I calculated the density and lattice parameter a of 8 crystals with the cubic perovskite structure with r2SCAN in VASP 6.6.1 and list the results in the table below. I list the mean atomic mass for reference. It follows from the chemical formula rather than from the calculations.

```
crystal  mean atomic mass (u)  density (g/cm³)   a (Å)
CrPTe3                  93.15            5.292  5.2676
TlSnCl3                 85.89            4.243  5.5184
BaTiO3                  46.64            6.018  4.0073
KNbO3                   36.00            4.685  3.9957
KCaF3                   27.23            2.611  4.4239
MgScF3                  25.25            3.354  3.9685
KMgF3                   24.08            3.201  3.9676
NaMgF3                  20.86            2.986  3.8709
```

I observe a tendency for the density to increase along with the mean atomic mass, with some exceptions. Compare KCaF3 and KMgF3. The mean atomic mass of KCaF3 is higher (27.23 u against 24.08 u), but its density is lower (2.611 g/cm³ against 3.201 g/cm³), contrary to the tendency.

Although the atoms of KCaF3 are heavier, it is the less dense of the two, because they take up more room: 17.32 Å³ per atom against 12.49 Å³ for KMgF3. Since density is the mean atomic mass divided by the volume per atom, this larger volume fully accounts for the result. I find a mean density of 3.038 g/cm³ for the 4 crystals that contain fluorine, and of 5.059 g/cm³ for all others.